## Table of calculated maximum zone-centre phonon frequency without LO shift, band gap and lattice parameter c for crystals of space group P4/n

For 6 crystals of space group P4/n, the maximum zone-centre phonon frequency without LO shift, band gap and lattice parameter c were calculated with PBEsol. The calculations were performed with the unnamed code, and the results are collected in the table. Mean atomic masses were obtained from the chemical formulas rather than from the calculations.

| crystal | max. phonon at Γ, no LO shift (cm⁻¹) | band gap (eV) | mean atomic mass (u) | c (Å) |
|---|---|---|---|---|
| Sc2ReO5 | 806 | 0.6 | 45 | 5.274 |
| WMoO6 | 1034 | 0.8 | 47 | 7.983 |
| La2ReO5 | 749 | 0.8 | 68 | 5.933 |
| Pb5Br8Cl2 | 187 | 2.5 | 116 | 6.908 |
| Ba5Br8Cl2 | 183 | 4.3 | 93 | 7.204 |
| Ca5Br8Cl2 | 228 | 4.2 | 61 | 6.662 |

The maximum zone-centre phonon frequency without LO shift ranges from 183 cm⁻¹ for Ba5Br8Cl2 to 1034 cm⁻¹ for WMoO6. The band gaps and maximum zone-centre phonon frequencies without LO shift in the table are broadly anticorrelated: crystals with a larger band gap mostly show a lower maximum zone-centre phonon frequency without LO shift.

Counter to this tendency, the maximum zone-centre phonon frequency without LO shift of WMoO6 (1034 cm⁻¹) is higher than that of Sc2ReO5 (806 cm⁻¹), even though the band gap of WMoO6 is larger (0.8 eV vs 0.6 eV). A mean maximum zone-centre phonon frequency without LO shift of 199 cm⁻¹ is obtained for the 3 crystals that contain chlorine, compared with 863 cm⁻¹ for the rest.